Computed net spin moments per atom across crystals that contain vanadium

Calculations with SIESTA 5.4.2 at the PBE level have now been completed for 8 crystals that contain vanadium, and the table gives their net spin moments per atom. The column of mean atomic masses follows from each formula and needs no calculation.

| crystal | structure | mean atomic mass (u) | net moment per atom (μB) |
|---|---|---|---|
| VCrO3 | R3 | 30 | 0.473 |
| Sr2NbVO6 | P4/mmm | 42 | 0.175 |
| TaVO4 | I-4m2 | 49 | 0.327 |
| NbV2WO8 | Pmmm | 42 | 0.303 |
| MgVP2 | P6_3/mmc | 34 | 0.180 |
| V4Ni4Si3Pb | P-43m | 61 | 0.325 |
| Ba2VAlSe6 | P4/mmm | 83 | 0.088 |
| VSO5 | Pnma | 23 | 0.143 |

The largest net spin moment per atom in the table belongs to VCrO3, at 0.473 μB, and the smallest to Ba2VAlSe6, at 0.088 μB. In this table, mean atomic mass and net spin moment per atom show no clear relation to each other.